**Crystals of space group C2: calculated band gap on the k-point mesh and maximum atomic spin moment**

Using r2SCAN as implemented in VASP, we computed the band gap on the k-point mesh and maximum atomic spin moment of 9 crystals of space group C2. The table below summarizes these values. The calculations start from structures that had already been relaxed with PBE+U. Zero stands for any gap under 0.1 eV. The mean atomic mass in the table is not a calculated result, but follows directly from the chemical formula.

```
crystal     mean atomic mass (u)  gap on the k-point mesh (eV)  max. spin moment of an atom (μB)
LiV2GaO7                   26.41                          2.87                               0.0
SrFeNiF7                   33.51                          1.49                               4.3
Na4Cr3FeO8                 26.99                          1.42                               4.1
Li2MnGaO4                  25.32                          1.25                               3.7
MgMn2F10                   24.94                          1.13                               2.8
V3Ni2SbO8                  37.14                          0.37                               1.8
SrVFeF7                    32.74                          0.11                               3.8
CoAg5Si2O8                 48.90                          0.00                               2.8
Cr9Cu3O16                  32.66                          0.00                               3.0
```

- Among these crystals, SrFeNiF7 has the largest maximum atomic spin moment at 4.3 μB, while LiV2GaO7 has the smallest at 0.0 μB.
- No clear connection between the maximum atomic spin moment and the band gap on the k-point mesh emerges from these values.
- The mean maximum atomic spin moment is 4.1 μB among the 3 crystals that contain iron and 2.4 μB among the rest.

Calculations of this kind do not show whether all of these crystals can be made, and some of them exist only on paper.